### Computed maximum atomic spin moment and band gap on the k-point mesh for crystals that contain oxygen

The maximum atomic spin moment and band gap on the k-point mesh of 18 crystals that contain oxygen were computed with r2SCAN in VASP. The table collects the results. Before these calculations, the structures were relaxed with PBE+U. A gap below 0.1 eV counts as zero.

```json
[
  {"crystal": "NaMnNO4", "structure": "Pnma", "max. spin moment of an atom (μB)": 4.54, "gap on the k-point mesh (eV)": 2.5},
  {"crystal": "CsMnAsO4", "structure": "Pnma", "max. spin moment of an atom (μB)": 4.49, "gap on the k-point mesh (eV)": 2.1},
  {"crystal": "NaMn3Fe2O8", "structure": "R3m", "max. spin moment of an atom (μB)": 4.13, "gap on the k-point mesh (eV)": 0.0},
  {"crystal": "LuMn3Fe4O12", "structure": "Immm", "max. spin moment of an atom (μB)": 4.06, "gap on the k-point mesh (eV)": 0.3},
  {"crystal": "RbNa2FeO3", "structure": "Pnma", "max. spin moment of an atom (μB)": 3.85, "gap on the k-point mesh (eV)": 2.5},
  {"crystal": "MnB2O4F", "structure": "P3_2", "max. spin moment of an atom (μB)": 3.79, "gap on the k-point mesh (eV)": 1.2},
  {"crystal": "Mn2SbO5", "structure": "P-1", "max. spin moment of an atom (μB)": 3.76, "gap on the k-point mesh (eV)": 0.1},
  {"crystal": "NbFeAgO4", "structure": "P4_122", "max. spin moment of an atom (μB)": 3.62, "gap on the k-point mesh (eV)": 0.7},
  {"crystal": "Cr4Bi2O9", "structure": "Pbam", "max. spin moment of an atom (μB)": 2.93, "gap on the k-point mesh (eV)": 0.1},
  {"crystal": "VCrBeO4", "structure": "P2_1/c", "max. spin moment of an atom (μB)": 2.88, "gap on the k-point mesh (eV)": 0.8},
  {"crystal": "Ca8MnSi2O14", "structure": "C2", "max. spin moment of an atom (μB)": 2.83, "gap on the k-point mesh (eV)": 2.6},
  {"crystal": "LiCo5O8", "structure": "Pmna", "max. spin moment of an atom (μB)": 2.82, "gap on the k-point mesh (eV)": 0.2},
  {"crystal": "VCrCo2O6", "structure": "C2", "max. spin moment of an atom (μB)": 2.76, "gap on the k-point mesh (eV)": 0.5},
  {"crystal": "CoAg2Si2O6", "structure": "Fdd2", "max. spin moment of an atom (μB)": 2.65, "gap on the k-point mesh (eV)": 1.1},
  {"crystal": "CsCoNO4", "structure": "Pna2_1", "max. spin moment of an atom (μB)": 2.61, "gap on the k-point mesh (eV)": 2.0},
  {"crystal": "Li8CrO6", "structure": "P6_3cm", "max. spin moment of an atom (μB)": 1.84, "gap on the k-point mesh (eV)": 1.9},
  {"crystal": "CaV2Ni2O8", "structure": "R-3", "max. spin moment of an atom (μB)": 1.64, "gap on the k-point mesh (eV)": 2.3},
  {"crystal": "La2NiO4", "structure": "Cmce", "max. spin moment of an atom (μB)": 1.56, "gap on the k-point mesh (eV)": 2.2}
]
```

No clear relation between the band gap on the k-point mesh and the maximum atomic spin moment is apparent in these data. NaMnNO4 has the largest maximum atomic spin moment, at 4.54 μB, and La2NiO4 the smallest, at 1.56 μB. Averaged over the 7 crystals that contain manganese, the maximum atomic spin moment is 3.94 μB. The other crystals average 2.65 μB.